The table below lists the minimum direct gap, effective hole mass and mean nearest-neighbour distance of 11 crystals of three elements. All values were calculated with PBE+D3(BJ) in ABINIT.

\begin{tabular}{lrrr}
\hline
crystal & minimum direct gap (eV) & hole mass (mₑ) & mean nearest-neighbour distance (Å) \\
\hline
In2SeS (P-3m1) & 0.560 & 0.187 & 2.598 \\
CdSnS2 (R3m) & 0.730 & 0.451 & 2.546 \\
Ga2TeSe (P3m1) & 0.324 & 0.119 & 2.513 \\
Al4Se3S (P3m1) & 2.207 & 0.450 & 2.417 \\
AlInS3 (Cm) & 1.930 & 0.775 & 2.397 \\
BeBrCl (Pbam) & 5.977 & 2.099 & 2.081 \\
ZnSnO2 (P4mm) & 1.838 & 1.190 & 2.072 \\
SiPbN2 (P3m1) & 1.233 & 0.434 & 1.889 \\
Ge2CO2 (I-4m2) & 1.469 & 0.664 & 1.845 \\
B2PN (P-6m2) & 0.518 & 0.114 & 1.679 \\
LiHO (P4/nmm) & 4.379 & 1.823 & 1.291 \\
\hline
\end{tabular}

Among these crystals, B2PN had the smallest effective hole mass (0.114 mₑ) and BeBrCl the largest (2.099 mₑ). In most cases, a larger minimum direct gap was accompanied by a larger effective hole mass. An exception to this tendency was Al4Se3S: its minimum direct gap was larger than that of ZnSnO2 (2.207 eV against 1.838 eV), yet its effective hole mass was smaller (0.450 mₑ against 1.190 mₑ). For the rest of the table the mean effective hole mass was 0.944 mₑ, whereas for the 3 crystals that contain selenium it was 0.252 mₑ.